### Refractive index and minimum direct gap in a set of crystals that contain oxygen

Here are refractive index and minimum direct gap for 6 crystals that contain oxygen. Every value was calculated with SG4, using VASP 6.6.1. Structures came from an earlier relaxation with r2SCAN.

| crystal | long-wavelength refractive index | minimum direct gap (eV) |
|---|---|---|
| CaTiO3 (R3c) | 2.41 | 2.889 |
| Nb2O5 (C2/m) | 2.26 | 2.927 |
| MgTiO3 (R3c) | 2.26 | 3.611 |
| SrTiO3 (R3c) | 2.48 | 2.031 |
| CdTiO3 (R3c) | 2.52 | 2.489 |
| HfGeN2O (Cc) | 2.03 | 3.526 |

Of all entries, CdTiO3 shows the highest refractive index, 2.52, and HfGeN2O the lowest, 2.03. By and large, the refractive index is lower for crystals whose minimum direct gap is larger. Against the tendency, MgTiO3 and HfGeN2O stand the other way round in refractive index: MgTiO3 has the larger minimum direct gap (3.611 eV vs. 3.526 eV), but a refractive index of 2.26, which is higher than 2.03. In the series MgTiO3 2.26, CaTiO3 2.41, SrTiO3 2.48, each step down the group increases the refractive index.